Calculated mean nearest-neighbour distance and band gap of crystals of space group P-4m2

The mean nearest-neighbour distance and band gap of the 21 crystals of space group P-4m2 in the following table are calculated values, obtained with r2SCAN as implemented in GPAW 26.7.0. The mean atomic mass listed in the table is not a result of the calculations but follows directly from the chemical formula.

```
crystal      mean nearest-neighbour distance (Å)  mean atomic mass (u)  band gap (eV)
Ca4Te3Se                                    2.98                 77.76           3.04
Mg2Cu2SnSb                                  2.67                 69.36           0.00
CsKNa2Se2                                   3.25                 62.66           2.00
InAuSe2                                     2.62                117.43           0.00
RbScZnN2                                    2.29                 44.76           1.12
Li2NbSe2                                    2.57                 52.95           0.00
GaInN2                                      2.03                 53.14           0.66
BSbP2                                       2.20                 48.63           0.00
W7Mo                                        2.60                172.85           0.00
Li2Zn2AsP                                   2.50                 41.76           1.30
GeSnPb2                                     2.80                151.44           0.00
BeSnS2                                      2.31                 47.96           0.00
Cu2NF                                       1.94                 40.02           0.00
LaCeCd3Pb3                                  3.34                154.73           0.00
BeCuS2                                      2.15                 34.17           0.00
Pb2SeS                                      2.88                131.36           0.57
InTlAs2                                     2.66                117.26           0.00
SiPbC2                                      2.01                 64.83           1.31
RbMgScN2                                    2.33                 36.55           1.69
In2PN                                       2.30                 68.66           0.00
In3AgSb2Se2                                 2.72                106.72           0.00
```

The mean nearest-neighbour distance ranges from 1.94 Å for Cu2NF up to 3.34 Å for LaCeCd3Pb3. In general, a larger mean nearest-neighbour distance goes along with a higher mean atomic mass in this set. The tendency does not hold for every pair. CsKNa2Se2 has the larger mean nearest-neighbour distance (3.25 Å against 2.60 Å for W7Mo), yet its mean atomic mass of 62.66 u is lower than that of W7Mo, at 172.85 u. InAuSe2 and Li2NbSe2 have nearly the same mean nearest-neighbour distance, 2.62 Å and 2.57 Å, but clearly different values of the mean atomic mass, 117.43 u and 52.95 u.